# Calculated values of density, band gap and lattice parameter a for crystals with the rock-salt structure

For 11 crystals with the rock-salt structure, the density, band gap and lattice parameter a were calculated with rSCAN, using GPAW, and are given in the following table. The mean atomic mass is determined by the formula alone and requires no calculation.

| crystal | density (g/cm³) | band gap (eV) | mean atomic mass (u) | a (Å) |
|---|---|---|---|---|
| TaN | 15.3 | 0.00 | 97.48 | 4.3918 |
| BiSb | 8.5 | 0.00 | 165.37 | 6.3664 |
| PbSe | 8.1 | 0.59 | 143.09 | 6.1749 |
| PbTe | 8.0 | 1.02 | 167.40 | 6.5327 |
| PbS | 7.5 | 0.62 | 119.63 | 5.9655 |
| ZrN | 7.3 | 0.00 | 52.62 | 4.5730 |
| CoSi | 5.8 | 0.00 | 43.51 | 4.6357 |
| LiI | 4.0 | 4.96 | 66.92 | 6.0333 |
| KI | 3.1 | 4.50 | 83.00 | 7.0856 |
| KBr | 2.8 | 5.04 | 59.50 | 6.5787 |
| LiF | 2.7 | 10.06 | 12.97 | 4.0150 |

For PbS 0.62 eV, PbSe 0.59 eV, PbTe 1.02 eV, in which one element moves down its group, the band gap shows no uniform trend. The density and the band gap tend to move in opposite directions across the table. The tendency does not hold for PbTe and CoSi. With a density of 8.0 g/cm³, PbTe exceeds CoSi (5.8 g/cm³), but the band gap of PbTe, 1.02 eV, is larger than that of CoSi, 0.00 eV.